## Computed band gap and mean nearest-neighbour distance of selected crystals of space group Cm that contain sulfur

Listed here are 12 crystals of space group Cm that contain sulfur with their band gap and mean nearest-neighbour distance. The values were calculated with GFN1-xTB, using tblite. Calculations of this kind do not show whether all of these crystals can be made, and some exist only on paper.

| crystal | band gap (eV) | mean nearest-neighbour distance (Å) |
|---|---|---|
| Pt3TeSe4S | 0.00 | 2.40 |
| W2Mo2Se3S5 | 1.37 | 2.45 |
| W4Se5S3 | 1.47 | 2.46 |
| NbW2S6 | 0.00 | 2.41 |
| Nb5TeSeS2 | 0.00 | 2.56 |
| ZrNbMo4S12 | 0.00 | 2.45 |
| WMo4S10 | 1.19 | 2.44 |
| W2MoSe3S3 | 1.40 | 2.46 |
| W2Se3S | 1.41 | 2.47 |
| W4Se7S | 1.37 | 2.49 |
| W3MoS8 | 1.61 | 2.42 |
| W2MoSe2S4 | 1.46 | 2.45 |

The band gap and the mean nearest-neighbour distance show no clear relation in this table. Splitting the table gives a mean band gap of 0.00 eV for the 3 crystals that contain niobium and of 1.25 eV for all others.